## A table of ionisation energy and electron affinity for films that contain germanium

For 9 films that contain germanium, the ionisation energy and electron affinity were computed with LDA. The program used was GPAW. The table summarises the results.

| crystal | crystal structure | film | ionisation energy (eV) | electron affinity (eV) |
|---|---|---|---|---|
| GeSn2C(11-20) | R3m | 7.7 Å | 4.4 | 4.313 |
| GeS2(10-10) | P3_221 | 11.5 Å | 6.3 | 4.520 |
| Ge3C(11-20) | P3m1 | 7.2 Å | 4.9 | 4.381 |
| Ge3S2O4(101) | – | 7 Å, S at the surface | 6.4 | 5.366 |
| TiPtGe(110) | half-Heusler | 4.2 Å | 4.5 | 4.492 |
| Ge3N4(0001) | P6_3/m | 6.1 Å | 6.5 | 5.212 |
| SiGe2C(11-20) | R3m | 3.5 Å | 5.0 | 4.316 |
| Zn2Ge2BiAs3(110) | – | 8 Å, Bi at the surface | 4.5 | 4.482 |
| ZnGeAs2(110) | – | 8 Å, As at the surface | 5.1 | 4.788 |

The ionisation energy ranges from 4.4 eV for GeSn2C(11-20) to 6.5 eV for Ge3N4(0001). When we compare electron affinity and ionisation energy, we find that the two tend to rise together: a larger electron affinity mostly goes with a higher ionisation energy. The trend does not hold for TiPtGe(110) and SiGe2C(11-20). Although the electron affinity of TiPtGe(110) is larger (4.492 eV compared with 4.316 eV), its ionisation energy of 4.5 eV is lower than the 5.0 eV of SiGe2C(11-20). For GeS2(10-10) the electron affinity is 4.520 eV and for TiPtGe(110) it is 4.492 eV, almost the same value. The ionisation energy, on the other hand, is 6.3 eV for GeS2(10-10) and 4.5 eV for TiPtGe(110). It is useful to divide the table into two groups. For the 3 crystals that contain carbon, the mean ionisation energy is 4.8 eV. For the other crystals it is 5.5 eV.